We now look at 7 point defects in crystals that contain selenium. Their density of states near the Fermi level and maximum atomic spin moment, as given below, come from r2SCAN calculations carried out in VASP. All structures had first been relaxed with PBE+D3(BJ), and the calculations were then done on those structures.

| crystal | crystal structure | defect | DOS within 0.4 eV of the Fermi level (states/eV per atom) | max. spin moment of an atom (μB) |
|---|---|---|---|---|
| VWSe4 | P-6m2 | W vacancy, cell of 23 atoms | 0.4 | 1.086 |
| VMoSeS3 | P3m1 | 8.33% P | 0.2 | 1.067 |
| TiVSe2S2 | P3m1 | 25% Cl | 0.2 | 1.064 |
| V2SeS3 | P3m1 | 8.33% Br | 0.3 | 1.058 |
| VSeS | P3m1 | 25% Br | 0.2 | 1.044 |
| VMoSe3S | P3m1 | 16.7% P, −1% biaxial strain in the (0001) plane | 0.2 | 0.894 |
| VMoSe2S2 | P-6m2 | V vacancy, cell of 23 atoms | 0.4 | 0.007 |

- The largest maximum atomic spin moment in the table belongs to the W vacancy in VWSe4 (1.086 μB). The smallest maximum atomic spin moment belongs to the V vacancy in VMoSe2S2 (0.007 μB).
- In this table, the maximum atomic spin moment and the density of states near the Fermi level show no clear relation to each other.
- TiVSe2S2 with 25% Cl and V2SeS3 with 8.33% Br have nearly the same maximum atomic spin moment (1.064 μB and 1.058 μB), yet their values of density of states near the Fermi level differ clearly: 0.2 states/eV per atom against 0.3 states/eV per atom.
- If we separate out the 3 crystals that contain molybdenum, their maximum atomic spin moment averages 0.656 μB. For the rest, the average is 1.063 μB.